Table of density, lattice parameter a and band gap for crystals of space group P4/mmm

The table lists density, lattice parameter a and band gap for 8 crystals of space group P4/mmm, calculated with HSE06 in the unnamed code.

| crystal | density (g/cm³) | a (Å) | band gap (eV) |
|---|---|---|---|
| AlInPt6 | 17.756 | 3.9429 | 0.00 |
| AlInAu6 | 15.549 | 4.1268 | 0.00 |
| FePd3 | 10.722 | 3.9035 | 0.00 |
| Pb2SeS | 7.786 | 4.2961 | 0.69 |
| Ba2HfTiO6 | 7.288 | 4.0953 | 3.34 |
| Ba2TiRuO6 | 6.842 | 3.9699 | 0.00 |
| SrSc2HfO6 | 6.018 | 3.9249 | 2.97 |
| SrCaF4 | 3.764 | 3.9821 | 9.00 |

In this set of crystals, band gap shows no clear dependence on lattice parameter a.